### Table of surface energy and mean nearest-neighbour distance for films that contain calcium

This table gives surface energy and mean nearest-neighbour distance for 10 films that contain calcium. They were computed in MACE at the MACE-MPA-0 level.

```
crystal           crystal structure    film  surface energy (J/m²)  mean nearest-neighbour distance (Å)
SrCaTi2O6(100)                I-42m   5.5 Å                  0.752                               1.9639
CaSnO3(11-20)                   R-3  11.0 Å                  1.139                               2.1085
CaMn2Ge2(100)                I4/mmm   5.9 Å                  1.216                               2.5495
CaPd2Si2(100)                I4/mmm   6.2 Å                  1.013                               2.5582
CaMgS2(10-10)                  R-3m   4.5 Å                  0.730                               2.5805
CaSi2(11-20)              CdI2 type   5.8 Å                  0.792                               2.6381
CaZn2SbAs(11-20)               P3m1   4.3 Å                  0.476                               2.6427
BaSrCa2Sb2O(100)               I4mm   7.2 Å                  0.771                               2.7719
SrCa2BiP(110)                P4/mmm   6.1 Å                  0.408                               2.8944
CaIn2(11-20)               P6_3/mmc   9.7 Å                  0.690                               3.0899
```

CaIn2(11-20) has the largest mean nearest-neighbour distance, 3.0899 Å, while SrCaTi2O6(100) has the smallest, 1.9639 Å. The mean nearest-neighbour distance and the surface energy tend to move in opposite directions: a larger mean nearest-neighbour distance usually goes with a lower surface energy. Compare CaPd2Si2(100) and SrCaTi2O6(100): the mean nearest-neighbour distance is 2.5582 Å for CaPd2Si2(100) and 1.9639 Å for SrCaTi2O6(100), while the surface energy is 1.013 J/m² and 0.752 J/m². So the crystal with the larger mean nearest-neighbour distance here has the higher surface energy. Although their mean nearest-neighbour distances are close (2.5495 Å for CaMn2Ge2(100), 2.5805 Å for CaMgS2(10-10)), the surface energy of CaMn2Ge2(100) is 1.216 J/m² and that of CaMgS2(10-10) is 0.730 J/m².